## A table of calculated densities of states near the Fermi level for crystals that contain selenium

We calculated the densities of states near the Fermi level of 14 crystals that contain selenium with PBE, using CP2K, and collected the results in the table below. Structural relaxation had been performed beforehand with r2SCAN. The column for mean atomic mass followed from the composition alone and did not depend on the calculations.

```
crystal      structure  DOS within 0.2 eV of the Fermi level (states/eV per atom)  mean atomic mass (u)
In4TeSeO4         Cmmm                                                       0.21                    73
Cd3SnTe2Se2       Pmmm                                                       0.16                   109
BiSbTe2Se         Imm2                                                       0.63                   133
ScSbTe2Se         Imm2                                                       0.69                   100
Hg3SnTe2Se2       Pmmm                                                       0.31                   142
Ga2GeTe2Se2      I-4m2                                                       0.41                    89
Cu3Se2         P-42_1m                                                       0.84                    70
Ag3Se2         P-42_1m                                                       0.87                    96
ZrTiSe4          P-4m2                                                       0.12                    76
SbAsTe2Se         Imm2                                                       0.55                   106
ZrTiSe4           R-3m                                                       0.52                    76
Cu2Se             Cmcm                                                       0.06                    69
Rh3Ge2Se2         R-3m                                                       0.38                    87
Rh3Si2Se2         R-3m                                                       0.41                    75
```

No clear relation between the density of states near the Fermi level and the mean atomic mass was found in this table. Among these crystals, the density of states near the Fermi level was highest for Ag3Se2, with 0.87 states/eV per atom, and lowest for Cu2Se, with 0.06 states/eV per atom. Averaged over the 3 crystals that contain antimony, the density of states near the Fermi level was 0.62 states/eV per atom. The remaining crystals averaged 0.39 states/eV per atom.